The 13 crystals of two elements in this table are compared by mean nearest-neighbour distance and density. The calculations used HSE06 and were run in the unnamed plane-wave code. Unlike the calculated properties, the mean atomic mass requires nothing beyond the formula.

| crystal | structure | mean nearest-neighbour distance (Å) | density (g/cm³) | mean atomic mass (u) |
|---|---|---|---|---|
| Ni3C | R-3c | 1.86 | 8.20 | 47.02 |
| TiO2 | Pbcn | 1.87 | 4.37 | 26.62 |
| WO3 | P6/mmm | 1.89 | 6.52 | 57.96 |
| Ge5C | Imm2 | 2.16 | 5.56 | 62.53 |
| Nb2C | CdI2 type | 2.18 | 7.88 | 65.94 |
| NiGe | P6/mmm | 2.43 | 7.89 | 65.66 |
| V7Ni | I4/mmm | 2.51 | 6.83 | 51.91 |
| Al2Cu | I4/mcm | 2.52 | 4.41 | 39.17 |
| Al2Ru | Pnma | 2.54 | 6.24 | 51.68 |
| NbGe | P2_13 | 2.59 | 8.22 | 82.77 |
| Ni2Rh7 | P-31m | 2.62 | 11.61 | 93.08 |
| PtSn2 | Pnnm | 2.68 | 10.30 | 144.17 |
| ZrPb2 | P2_1/m | 3.07 | 11.15 | 168.54 |

Crystals with a higher mean atomic mass tend to have a larger mean nearest-neighbour distance. The tendency does not hold for WO3 and Al2Cu. The mean atomic mass of WO3, 57.96 u, is higher than that of Al2Cu, 39.17 u, but its mean nearest-neighbour distance, 1.89 Å, is smaller than the 2.52 Å of Al2Cu. Of the crystals listed, ZrPb2 has the largest mean nearest-neighbour distance, 3.07 Å, and Ni3C has the smallest, 1.86 Å.